### Calculated defect formation energy, outward shift of the neighbours and maximum shift of a host atom of selenium vacancies

Each of the 17 selenium vacancies in this table comes with its defect formation energy, outward shift of the neighbours and maximum shift of a host atom, as calculated with MACE-MPA-0+D3(BJ) in MACE.

```
crystal	crystal structure	defect	defect formation energy (eV)	mean outward shift of neighbours (Å)	max. shift of a host atom (Å)
Ga3InSeS3	P3m1	Se vacancy, cell of 31 atoms	2.745	0.38	0.41
Hf2SeS3	P3m1	Se vacancy, cell of 23 atoms	3.142	0.11	0.12
Sn2Se3S	P3m1	Se vacancy (site 1 of 3), cell of 23 atoms	1.420	0.05	0.56
WMoSeS3	Cm	Se vacancy, cell of 35 atoms	2.602	0.04	0.09
W2Mo2Se7S	P3m1	Se vacancy (site 1 of 7), cell of 35 atoms	2.998	0.04	0.04
SnSeS	P6_3mc	Se vacancy, +1.6% biaxial strain in the (0001) plane, cell of 23 atoms	1.489	0.02	0.63
Mo4TeSe7	P3m1	Se vacancy (site 3 of 7), cell of 47 atoms	3.037	-0.01	0.04
WMoSe4	P-6m2	Se vacancy (next to 3 Mo), cell of 23 atoms	2.922	-0.02	0.04
Sb2Te2Se	R3m	Se vacancy, cell of 34 atoms	1.319	-0.02	0.11
WMoSe2S2	P3m1	Se vacancy (site 3 of 4), cell of 35 atoms	2.616	-0.02	0.13
Th2SeN2	I4/mmm	Se vacancy, cell of 24 atoms	3.722	-0.03	0.16
Mo2TeSe2S	P3m1	Se vacancy (site 1 of 2), cell of 23 atoms	2.945	-0.03	0.05
BiSbSe3	–	Se vacancy (next to 2 Bi and 1 Sb), sheet, cell of 19 atoms	1.567	-0.13	0.20
GeSb2Te2Se2	–	Se vacancy (6-fold site), sheet, cell of 27 atoms	1.444	-0.16	0.23
Bi4Se3	R-3m	Se vacancy (3-fold site), cell of 27 atoms	1.826	-0.35	0.35
Al2Se3	Cc	Se vacancy (site 1 of 3), cell of 29 atoms	1.054	-0.43	0.53
La4Se3O4	Amm2	Se vacancy (5-fold site), cell of 32 atoms	0.989	-1.21	1.28
```

Crystals with a higher defect formation energy tend to have a smaller maximum shift of a host atom, though not in every case. Compare the Se vacancy in Ga3InSeS3 with the Se vacancy in Sb2Te2Se. The Se vacancy in Ga3InSeS3 has a higher defect formation energy, 2.745 eV against 1.319 eV, and still its maximum shift of a host atom, at 0.41 Å, is larger than that of the Se vacancy in Sb2Te2Se, at 0.11 Å. All defects are taken as neutral. Their energies assume that atoms are exchanged with the pure elements.